The table below lists the density of states near the Fermi level and defect formation energy of 17 point defects in crystals that contain copper, calculated with PBE in VASP.

| crystal | crystal structure | defect | DOS within 0.4 eV of the Fermi level (states/eV per atom) | defect formation energy (eV) |
|---|---|---|---|---|
| TiCuW | P3m1 | W-on-Ti antisite, cell of 27 atoms | 1.010 | 0.0 |
| TiCu | P4/nmm | Ti-on-Cu antisite, cell of 32 atoms | 0.796 | 1.0 |
| Co2Cu2SbAs | P4mm | Cu-on-Sb antisite, cell of 24 atoms | 0.653 | 0.9 |
| MgZrCu2C2 | P4/mmm | Cu vacancy, cell of 23 atoms | 0.476 | 1.7 |
| BaGa4Cu3 | P4/mmm | Cu vacancy (5-fold site), cell of 31 atoms | 0.436 | 0.3 |
| Cu2SeO | P-4m2 | Se interstitial, cell of 33 atoms | 0.434 | 1.3 |
| LiZr4CuS8 | F-43m | Cu-on-S antisite (next to 1 Li and 3 Zr), cell of 28 atoms | 0.429 | 3.9 |
| Cu2SeS | P3m1 | S vacancy (site 1 of 3), cell of 35 atoms | 0.414 | 0.9 |
| ZrCuSi2 | P4/nmm | Si vacancy (4-fold site), −1% biaxial strain in the (001) plane, cell of 31 atoms | 0.412 | 2.1 |
| Al4CuIr | I422 | Ir-on-Cu antisite, cell of 24 atoms | 0.398 | -0.9 |
| Cu3AuSn4 | P2/m | Au vacancy, cell of 31 atoms | 0.376 | 0.8 |
| Al2Cu | I4/mcm | Cu-on-Al antisite, cell of 24 atoms | 0.373 | 0.9 |
| Cu2AuSn | Amm2 | Sn vacancy (site 2 of 2), cell of 31 atoms | 0.341 | 0.5 |
| Al4Cu3 | C2/m | Al-on-Cu antisite (next to 7 Al and 5 Cu), cell of 35 atoms | 0.340 | 0.2 |
| Cu4SbAs | P4mm | Cu-on-As antisite, cell of 24 atoms | 0.327 | 0.6 |
| Cu | fcc | Cu vacancy, cell of 26 atoms | 0.283 | 1.0 |
| ZrCuSiAs | P4/nmm | As vacancy, cell of 31 atoms | 0.236 | 2.1 |

The values of density of states near the Fermi level show no clear dependence on defect formation energy here. When only the 4 crystals that contain zirconium are considered, the mean defect formation energy is 2.5 eV. The rest average 0.6 eV. The lowest defect formation energy is obtained for the Ir-on-Cu antisite in Al4CuIr (-0.9 eV) and the highest defect formation energy for the Cu-on-S antisite in LiZr4CuS8 (3.9 eV).

The defect energies refer to neutral defects, with atoms exchanged with the pure elements.